Calculated values of Grüneisen parameter, minimum optical phonon frequency and formation energy for crystals that contain arsenic

The following table collects the calculated Grüneisen parameter, minimum optical phonon frequency and formation energy of 12 crystals that contain arsenic. The calculations were carried out in VASP at the r2SCAN level.

\begin{tabular}{lrrrr}
\hline
crystal & structure & Grüneisen parameter at 300 K & min. optical phonon at Γ (cm⁻¹) & formation energy (eV/atom) \\
\hline
B3SbAsP & Cm & 0.80 & 154.9 & -0.03 \\
Al3AsP2 & Imm2 & 0.57 & 119.9 & -0.71 \\
B2SbAs & R3m & 0.92 & 116.9 & 0.18 \\
MgSiAsP & I2\_12\_12\_1 & 0.51 & 104.0 & -0.47 \\
Cu3AsSe4 & P-43m & 1.13 & 69.7 & -0.19 \\
InAs & NiAs type & 2.30 & 68.4 & -0.10 \\
CdSiAsP & I2\_12\_12\_1 & 0.73 & 58.9 & -0.24 \\
In4SbAs2P & P-42m & 0.63 & 51.1 & -0.32 \\
In3SbAsP & Cm & 0.63 & 47.2 & -0.31 \\
AlIn4As5 & I-4m2 & 0.58 & 46.0 & -0.43 \\
In2SbAs & R3m & 0.73 & 38.1 & -0.29 \\
AlAs & P4\_2/mnm & 0.55 & 22.7 & -0.56 \\
\hline
\end{tabular}

With respect to the Grüneisen parameter, the extremes are InAs at 2.30 and MgSiAsP at 0.51. Crystals with a larger Grüneisen parameter tend to have a higher formation energy as well. The tendency does not hold for Al3AsP2 and MgSiAsP. With a Grüneisen parameter of 0.57, Al3AsP2 exceeds MgSiAsP (0.51), but the formation energy of Al3AsP2, -0.71 eV/atom, is lower than that of MgSiAsP, -0.47 eV/atom. The tendency is also violated by Cu3AsSe4 relative to B3SbAsP. With 1.13, the Grüneisen parameter of Cu3AsSe4 is larger than the 0.80 of B3SbAsP, whereas the formation energy of Cu3AsSe4 is lower, at -0.19 eV/atom against -0.03 eV/atom.